In the following table, 7 crystals with the wurtzite structure are compared by their lattice parameter a and minimum direct gap, as calculated with r2SCAN in the unnamed plane-wave code. The chemical formula fixes the mean atomic mass, so this quantity requires no calculation.

```
crystal  mean atomic mass (u)  a (Å)  minimum direct gap (eV)
CdSe                       96   4.34                      1.1
SiGe                       50   3.90                      0.8
ZnS                        49   3.81                      2.8
GaN                        42   3.18                      2.4
AlN                        20   3.11                      4.9
SiC                        20   3.08                      4.5
BeO                        13   2.69                      8.6
```

In most cases, a crystal with a larger lattice parameter a than another also has the higher mean atomic mass of the two. Among these crystals, CdSe shows the largest lattice parameter a (4.34 Å), while BeO shows the smallest (2.69 Å).